# Computed electron affinity, ionisation energy and minimum direct gap for films with (110) faces

The electron affinity, ionisation energy and minimum direct gap shown here for 8 films with (110) faces were not measured but calculated, with PW91 as implemented in VASP. The atomic positions and cell shapes were taken from an earlier relaxation with PBEsol.

| crystal | crystal structure | film | electron affinity (eV) | ionisation energy (eV) | minimum direct gap (eV) |
|---|---|---|---|---|---|
| SrTe(110) | rock salt | 4.7 Å | 2.370 | 4.66 | 2.29 |
| SiGe(110) | zinc blende | 5.9 Å, H-capped | 3.229 | 4.78 | 1.55 |
| ZnTe(110) | zinc blende | 6.4 Å | 3.728 | 5.22 | 1.87 |
| HfSiO4(110) | I4_1/amd | 4.6 Å | 3.853 | 7.91 | 4.05 |
| MgS(110) | rock salt | 5.5 Å | 3.927 | 4.73 | 0.80 |
| CuBr(110) | zinc blende | 15.8 Å | 4.204 | 5.15 | 0.94 |
| InAlN2(110) | I-42d | 6.6 Å | 4.280 | 5.29 | 1.34 |
| InAs(110) | zinc blende | 6.5 Å | 4.525 | 4.92 | 0.88 |

The electron affinity was largest for InAs(110), at 4.525 eV, and smallest for SrTe(110), at 2.370 eV. A tendency was apparent for the electron affinity to be smaller in crystals whose minimum direct gap was larger. This did not hold for HfSiO4(110) and SiGe(110). The minimum direct gap of HfSiO4(110), 4.05 eV, exceeded that of SiGe(110), 1.55 eV, but the electron affinity of HfSiO4(110) was larger, at 3.853 eV against 3.229 eV.